Below are minimum direct gap and electron affinity for 7 single layers. They come from calculations with PBE+D3, carried out in GPAW 26.7.0. All structures had first been relaxed using PBE.

\begin{tabular}{lrr}
\hline
crystal & minimum direct gap (eV) & electron affinity (eV) \\
\hline
BiSb3Te6 & 0.685 & 3.9 \\
BiI3 & 2.690 & 4.0 \\
BiBr3 & 3.067 & 4.3 \\
BiSb5Te9 & 0.903 & 4.4 \\
BiCl3 & 3.333 & 4.5 \\
Be2SnSe6O & 1.422 & 4.5 \\
BiSb5Se9 & 0.757 & 5.0 \\
\hline
\end{tabular}

BiSb5Se9 has the largest electron affinity here, at 5.0 eV, and BiSb3Te6 the smallest, at 3.9 eV. Sorting by minimum direct gap does not bring the electron affinities into any recognisable order.